# Work function and density of states near the Fermi level for a set of sheets that contain tantalum

The table lists work function and density of states near the Fermi level for 7 sheets that contain tantalum. All values were calculated with vdW-DF-cx in SIESTA 5.4.2. The calculations start from structures already relaxed with PBE+D3(BJ).

| crystal | form | work function (eV) | DOS within 0.2 eV of the Fermi level (states/eV per atom) |
|---|---|---|---|
| Ta2PdSe6 | single layer | 5.27 | 0.132 |
| Hf3TaSe5S3 | single layer | 5.23 | 0.297 |
| TaSnTe4 | 2 layers | 5.08 | 0.328 |
| TaWS4 | 4 layers | 6.05 | 0.411 |
| TaNb2Se6 | 2 layers | 5.28 | 0.518 |
| Ta2WS6 | 2 layers | 6.11 | 0.542 |
| TaS2 | 3 layers | 6.12 | 0.755 |

- TaS2 and TaSnTe4 mark the two ends of the range in work function, with 6.12 eV and 5.08 eV.
- On the whole, density of states near the Fermi level follows work function: where the work function is larger, the density of states near the Fermi level tends to be higher.
- The trend does not hold for Ta2PdSe6 and TaSnTe4. Although the work function of Ta2PdSe6 is larger (5.27 eV versus 5.08 eV), its density of states near the Fermi level is lower (0.132 states/eV per atom versus 0.328 states/eV per atom).